**Table of longitudinal speed of sound, transverse speed of sound, Poisson's ratio and formation energy, crystals of space group P2_1**

The table lists 11 crystals of space group P2_1 with their longitudinal speed of sound, transverse speed of sound, Poisson's ratio and formation energy, calculated with r2SCAN in the unnamed code. Whether each of these crystals can actually be made is not established by such calculations, and some are known only on paper.

| crystal | longitudinal speed of sound (km/s) | transverse speed of sound (km/s) | Poisson's ratio | formation energy (eV/atom) |
|---|---|---|---|---|
| SiGe | 6.061 | 3.81 | 0.17 | 0.0115 |
| SiGeN2O | 7.515 | 4.66 | 0.19 | -1.2404 |
| Mn2SiGe | 6.138 | 3.63 | 0.23 | -0.1816 |
| YNbO4 | 6.589 | 3.71 | 0.27 | -3.3660 |
| ZrSiN2O | 6.131 | 3.43 | 0.27 | -1.9518 |
| HfSiN2O | 5.216 | 2.89 | 0.28 | -1.9912 |
| Co2SiGe | 6.588 | 3.63 | 0.28 | -0.2373 |
| Ru2SiGe | 6.037 | 3.30 | 0.29 | -0.4491 |
| NiRuSi2 | 7.061 | 3.78 | 0.30 | -0.5927 |
| Zr2TeSO2 | 5.524 | 2.77 | 0.33 | -2.4652 |
| Re2SiGe | 5.116 | 2.53 | 0.34 | -0.0511 |

The Poisson's ratio ranges from 0.17 for SiGe to 0.34 for Re2SiGe. The transverse speed of sound and the Poisson's ratio tend to move in opposite directions. NiRuSi2 and ZrSiN2O run against this. NiRuSi2 has the higher transverse speed of sound (3.78 km/s against 3.43 km/s), but its Poisson's ratio, 0.30, is higher than the 0.27 of ZrSiN2O. SiGe and NiRuSi2 have nearly the same transverse speed of sound (3.81 km/s and 3.78 km/s) but clearly different Poisson's ratios (0.17 and 0.30).